Shear modulus, formation energy and volume per atom computed for crystals of space group C2

The data set contains 14 crystals of space group C2. For each, the shear modulus, formation energy and volume per atom were calculated with PET-OMat-S, using UPET 0.3.1.

```
crystal	shear modulus (GPa)	formation energy (eV/atom)	volume per atom (Å³)
Sc2Al2GaInN6	104.48	-0.9297	10.5
TaNb2CN2	196.93	-0.9064	11.2
NiPd5C2	47.32	0.1494	12.9
Hf2Nb4B4C	133.43	-0.5818	13.7
Cu3Pt7	57.74	-0.0718	14.7
PdPt5Si3	48.21	-0.7056	15.7
Ta3Si2Ge4	102.65	-0.2857	15.9
InAu10Bi	15.01	-0.0391	19.3
In3Au7	11.68	-0.1318	19.4
Ga2Cu2SeS3	33.45	-0.5495	19.9
InCuSeS	19.92	-0.4085	23.6
Si2Ge3Sn6Pb	26.22	0.1150	30.8
Al2GaIn5Te8	11.94	-0.3358	32.6
AlIn3Ag4Te8	13.48	-0.3156	34.1
```

Across the table, the shear modulus mostly falls as the volume per atom rises, though not in every case. One case that departs from this is Ta3Si2Ge4, whose volume per atom of 15.9 Å³ exceeds the 12.9 Å³ of NiPd5C2, while its shear modulus of 102.65 GPa is higher than the 47.32 GPa of NiPd5C2. The shear modulus ranges from 11.68 GPa for In3Au7 to 196.93 GPa for TaNb2CN2.